Crystals of three elements: minimum direct gap and formation energy

In this exercise we work with 11 crystals of three elements, whose minimum direct gap and formation energy were computed at the r2SCAN level in VASP. Mean atomic masses need no calculation of this kind, since they follow from the formula.

| crystal | mean atomic mass (u) | minimum direct gap (eV) | formation energy (eV/atom) |
|---|---|---|---|
| BeSiN2 (P3m1) | 16.28 | 4.5 | -1.26 |
| Sc2BN3 (P6_3mc) | 23.79 | 2.7 | -1.15 |
| CaCo2O4 (Pmmn) | 31.71 | 1.7 | -1.97 |
| TiGe2O6 (C222) | 32.12 | 4.6 | -2.23 |
| AgNO3 (R-3c) | 33.97 | 2.0 | 1.34 |
| Mg2ZnS3 (P-3m1) | 35.03 | 2.7 | -1.34 |
| Zr4HfO10 (R-3m) | 46.89 | 4.2 | -3.77 |
| GaSnCl5 (Immm) | 52.24 | 2.5 | -1.07 |
| Ba4Nb2O9 (P-3m1) | 58.61 | 3.5 | -3.17 |
| LiInSe2 (P-4m2) | 69.93 | 1.7 | -1.05 |
| Ge2SnSe3 (Cm) | 83.48 | 0.4 | -0.24 |

Reading down the column, TiGe2O6 has the largest minimum direct gap, 4.6 eV, and Ge2SnSe3 the smallest, 0.4 eV. Formation energy and minimum direct gap tend to move in opposite directions here, a higher formation energy mostly coming with a smaller minimum direct gap. Against the tendency, Sc2BN3 combines a higher formation energy than CaCo2O4 (-1.15 eV/atom against -1.97 eV/atom) with a minimum direct gap that is larger (2.7 eV against 1.7 eV).